Crystals that contain antimony and their volume per atom and density

This table collects calculated volume per atom and density for 21 crystals that contain antimony, obtained with PBEsol as implemented in VASP. The mean atomic mass is not a result of the calculations but follows directly from the formula.

```
crystal        structure  volume per atom (Å³)  density (g/cm³)  mean atomic mass (u)
Au10SbAs             R32                  17.7            16.97                 180.5
InAu3BiSb           Cmmm                  23.3            12.32                 172.7
AlAg6Sb             Pmm2                  17.5             9.46                  99.5
BaSrBi5Sb         P4/mmm                  31.4             9.20                 174.0
Lu3ScSb4           Pm-3m                  26.4             8.31                 132.1
Zr2PdSb3           P-4m2                  21.8             8.30                 109.0
PdSbSe             P2_13                  21.0             8.11                 102.4
ZnSb2               Pa-3                  24.1             7.09                 103.0
Ge2BiSb3Te8           Cm                  29.4             7.03                 124.3
Ba4Cu4SbAsP2        Imm2                  24.3             6.04                  88.5
Zn4Sb2S           P4/mmm                  22.0             5.79                  76.7
In2Sb2Te3S3           Cm                  27.4             5.77                  95.2
In4Sb3P               Cm                  32.1             5.53                 106.9
Ga3In3Sb5P            Pm                  30.0             5.51                  99.5
Zn2SiSnSb4           I-4                  29.1             5.46                  95.6
AlGa4In3Sb8           Cm                  30.9             5.45                 101.5
GaSb3As4            P3m1                  28.7             5.31                  91.8
Al2GaInSb2As2         Pm                  27.1             4.84                  79.0
Al4InSb5              Cm                  30.3             4.56                  83.2
Al3GaSb4             R3m                  29.2             4.54                  79.7
K3Sb               Fm-3m                  37.0             2.68                  59.8
```

The density ranges from 2.68 g/cm³ for K3Sb to 16.97 g/cm³ for Au10SbAs. There is a tendency for the mean atomic mass to be higher where the density is higher. For AlAg6Sb and Ge2BiSb3Te8, the tendency is reversed. Although AlAg6Sb has the higher density (9.46 g/cm³ against 7.03 g/cm³), its mean atomic mass of 99.5 u is lower than that of Ge2BiSb3Te8, 124.3 u. More room per atom explains the result: Ge2BiSb3Te8 has 29.4 Å³ per atom and AlAg6Sb only 17.5 Å³, so Ge2BiSb3Te8 is the less dense crystal despite its heavier atoms. A further exception is found for Ba4Cu4SbAsP2 and AlGa4In3Sb8: Ba4Cu4SbAsP2 has the higher density (6.04 g/cm³ against 5.45 g/cm³), yet its mean atomic mass is lower, at 88.5 u compared with 101.5 u for AlGa4In3Sb8. Although its atoms are heavier, AlGa4In3Sb8 is the less dense of the two because they take up more room, 30.9 Å³ per atom against 24.3 Å³ for Ba4Cu4SbAsP2. Taking only the 3 crystals that contain bismuth, the mean density comes to 9.52 g/cm³. The remaining crystals give 6.65 g/cm³.

Some of these crystals exist only on paper, and calculations like these cannot tell which of them can be made.